For 10 crystals that contain nitrogen, minimum direct gaps were computed at the SCAN level using GPAW and are summarized in the table. All structures had been relaxed with PBEsol prior to these calculations. The mean atomic mass is not a calculated quantity. It follows directly from the chemical formula.

```
crystal,minimum direct gap (eV),mean atomic mass (u)
Si3N4 (I-43d),4.890,20.04
AlN (zinc blende),4.841,20.49
Ca2HN (R-3m),2.277,23.79
ScAlN2 (P3m1),3.672,24.99
ScAlN2 (R-3m),3.102,24.99
ScAl2InN4 (P4mm),1.238,33.72
ScGaN2 (R-3m),3.365,35.67
ScInN2 (R-3m),3.049,46.95
NaSnN (P6_3mc),1.732,51.90
GaIn2N3 (P3m1),0.227,56.90
```

A larger minimum direct gap is mostly accompanied by a lower mean atomic mass. Compared with Ca2HN, ScGaN2 has a larger minimum direct gap (3.365 eV against 2.277 eV), while its mean atomic mass is higher (35.67 u against 23.79 u).